Calculated distance to the site's neighbours, maximum atomic spin moment and change in volume per atom for nickel-doped crystals

The data cover 10 nickel-doped crystals. For each one the table gives the distance to the site's neighbours, maximum atomic spin moment and change in volume per atom. We calculated them with HSE06, using the unnamed plane-wave code.

| crystal | crystal structure | defect | mean distance to neighbours (Å) | max. spin moment of an atom (μB) | change in volume (%) |
|---|---|---|---|---|---|
| GeO2 | P3_121 | Ni-doped, cell of 27 atoms | 1.7770 | 2.20 | 0.41 |
| Rh3Se8 | R-3 | Ni-doped, cell of 33 atoms | 2.5315 | 1.42 | 0.18 |
| TiN | rock salt | Ni-doped, cell of 32 atoms | 2.1180 | 1.63 | -0.02 |
| PbS | rock salt | Ni-doped, cell of 32 atoms | 2.9445 | 1.57 | -0.34 |
| PbTe | rock salt | Ni-doped, cell of 32 atoms | 3.0507 | 1.52 | -1.04 |
| TaAlCo2 | Heusler | Ni-doped, cell of 32 atoms | 2.5935 | 1.48 | 0.31 |
| CoPtO2 | R-3m | Ni-doped, cell of 28 atoms | 1.9804 | 1.69 | 1.00 |
| CuPt7 | Fm-3m | Ni-doped, cell of 32 atoms | 2.7007 | 1.41 | -0.93 |
| GaN | zinc blende | Ni-doped, cell of 32 atoms | 1.9371 | 1.89 | -0.23 |
| FePt3 | P4/mmm | Ni-doped, cell of 32 atoms | 2.7509 | 3.93 | -0.19 |

The table shows a trend. Where the distance to the site's neighbours is larger, the change in volume per atom is mostly smaller. One exception is Ni-doped TaAlCo2. It has a larger distance to the site's neighbours than Ni-doped GaN (2.5935 Å against 1.9371 Å), but its change in volume per atom is larger (0.31 % against -0.23 %). The largest distance to the site's neighbours belongs to Ni-doped PbTe (3.0507 Å). The smallest distance to the site's neighbours belongs to Ni-doped GeO2 (1.7770 Å).